Table of density of states near the Fermi level and volume per atom for crystals of the Cu3Au type that contain platinum

Listed here are the density of states near the Fermi level and volume per atom of 10 crystals of the Cu3Au type that contain platinum, each value calculated with LDA in VASP.

```
crystal  DOS within 0.2 eV of the Fermi level (states/eV per atom)  volume per atom (Å³)
Pt3Pb                                                          0.3                  16.6
Pt3Sn                                                          0.3                  15.9
ZrPt3                                                          0.2                  15.8
ScPt3                                                          0.7                  15.2
AgPt3                                                          0.8                  15.0
AlPt3                                                          0.6                  14.3
ZnPt3                                                          0.8                  14.3
NiPt3                                                          1.6                  13.8
PtRu3                                                          1.0                  13.5
Ni3Pt                                                          1.8                  11.3
```

Crystals with a larger volume per atom mostly have a lower density of states near the Fermi level. I note Pt3Pb and ZrPt3 as one departure from the rule. The volume per atom of Pt3Pb (16.6 Å³) is larger than that of ZrPt3 (15.8 Å³), and still its density of states near the Fermi level, 0.3 states/eV per atom, is higher than 0.2 states/eV per atom. The density of states near the Fermi level of Ni3Pt, 1.8 states/eV per atom, is the highest in the table, and that of ZrPt3, 0.2 states/eV per atom, is the lowest.